## On the volume per atom and density of crystals of two elements

In the table that follows, 11 crystals of two elements are listed together with their volume per atom and density. These values were not measured but calculated, with PBE in GPAW. Unlike the other columns, the mean atomic mass was not calculated but taken from the chemical formula.

| crystal | structure | mean atomic mass (u) | volume per atom (Å³) | density (g/cm³) |
|---|---|---|---|---|
| PbTe | rock salt | 167.40 | 35.1 | 7.908 |
| PbSe | rock salt | 143.09 | 29.9 | 7.952 |
| PbS | rock salt | 119.63 | 27.0 | 7.360 |
| LaAs | P4/mmm | 106.92 | 25.8 | 6.885 |
| CdSe | wurtzite | 95.69 | 29.6 | 5.359 |
| ZrSe2 | CdI2 type | 83.06 | 28.3 | 4.879 |
| KI | rock salt | 83.00 | 46.1 | 2.988 |
| CdS | zinc blende | 72.23 | 25.9 | 4.629 |
| SrO | rock salt | 51.81 | 17.6 | 4.883 |
| AlCu | zinc blende | 45.26 | 21.5 | 3.494 |
| TiAl3 | I4/mmm | 32.20 | 15.9 | 3.355 |

The largest volume per atom in the table was that of KI, 46.1 Å³, and the smallest was that of TiAl3, 15.9 Å³. The mean atomic mass and the volume per atom went largely together: a higher mean atomic mass usually came with a larger volume per atom. This did not hold for PbS and KI. The mean atomic mass of PbS was higher (119.63 u against 83.00 u), while its volume per atom was smaller (27.0 Å³ against 46.1 Å³). The volume per atom increased step by step along the series PbS 27.0 Å³, PbSe 29.9 Å³, PbTe 35.1 Å³, in which one element moved down its group and nothing else changed.